For 8 crystals that contain arsenic, Quantum ESPRESSO 7.5 calculations at the PW91 level give the band gaps shown below. All crystal structures had first been relaxed with LDA. Mean atomic mass comes from the formula, not from the calculations.

```
crystal       structure  mean atomic mass (u)  band gap (eV)
MgBe2As2          P-3m1                    38            0.4
CaBe2As2          P-3m1                    42            0.6
Be2CuAs2          P-3m1                    46            0.0
AlGa3As3P            Pm                    61            1.0
Al2SbAs             R3m                    63            0.5
AlGa6InAs6P2         Cm                    67            0.7
Ga3InAs3P            Pm                    72            0.3
AlIn4As2P3          R3m                    73            0.5
```

The band gap is largest for AlGa3As3P, at 1.0 eV, and smallest for Be2CuAs2, at 0.0 eV. The band gap does not follow the mean atomic mass in any clear way. For the 4 crystals that contain aluminium, the mean band gap comes to 0.7 eV. The remaining crystals give 0.3 eV.